This table covers 14 crystals of space group P-42m. For each, it gives the formation energy, mean nearest-neighbour distance and density, calculated with PET-OMat-S in UPET.

```
crystal       formation energy (eV/atom)  mean nearest-neighbour distance (Å)  density (g/cm³)
Co8BN                              0.370                                1.800             7.75
TaSiGe4Pb2                         0.441                                2.543             6.73
AlIn7N8                           -0.129                                2.101             6.40
Mg2CdCu3Sb4                        0.048                                2.701             5.54
Cd3Cu3P4                           0.168                                2.461             5.50
AlGa2SbN4                         -0.196                                1.997             5.41
AlIn7As8                          -0.260                                2.621             5.15
Zn3Cd3P4                           0.066                                2.557             5.05
Zn2CdP2                            0.050                                2.528             4.91
AlIn7P8                           -0.279                                2.519             4.37
Li2AuAsS4                         -0.499                                2.316             4.03
LiCuS                             -0.718                                2.406             3.95
SrLiAlIn2P4                       -0.493                                2.536             3.45
NaLi2TiCuSe4                      -1.042                                2.510             3.41
```

The highest formation energy in the table belongs to TaSiGe4Pb2 (0.441 eV/atom). The lowest formation energy belongs to NaLi2TiCuSe4 (-1.042 eV/atom). Crystals with a higher density tend to have a higher formation energy. AlIn7N8 and Zn3Cd3P4 go against this trend. The density of AlIn7N8 is higher (6.40 g/cm³ against 5.05 g/cm³). Yet its formation energy is lower: -0.129 eV/atom against 0.066 eV/atom. In the series AlIn7N8 -0.129 eV/atom, AlIn7P8 -0.279 eV/atom, AlIn7As8 -0.260 eV/atom, one element moves down its group. The formation energy does not change in one direction. The mean formation energy is -0.688 eV/atom among the 4 crystals that contain lithium and 0.028 eV/atom among the remaining ones. Calculations of this kind cannot confirm that each crystal can be made. Some of them exist only on paper.